# Elastic constant C33, bulk modulus and effective hole mass of crystals that contain aluminium

Calculations with r2SCAN+rVV10 in the unnamed code gave the elastic constant C33, bulk modulus and effective hole mass of the 6 crystals that contain aluminium listed here.

```
crystal,C33 (GPa),bulk modulus (GPa),hole mass (mₑ)
Y2ScAlO6 (P-6m2),265,177.12,1.47
CaHfAl2O6 (P4/mmm),417,223.97,0.82
ScAlGa2O6 (P-6m2),343,203.02,0.79
YAlInN3 (P3m1),410,199.25,0.69
Al4Se3S (P3m1),34,32.21,0.54
AlGa2In2P5 (I-4m2),124,81.72,0.25
```

A higher elastic constant C33 mostly went together with a higher bulk modulus. An exception was YAlInN3: its elastic constant C33 of 410 GPa was higher than the 343 GPa of ScAlGa2O6, yet its bulk modulus, 199.25 GPa, was lower than that of ScAlGa2O6, 203.02 GPa.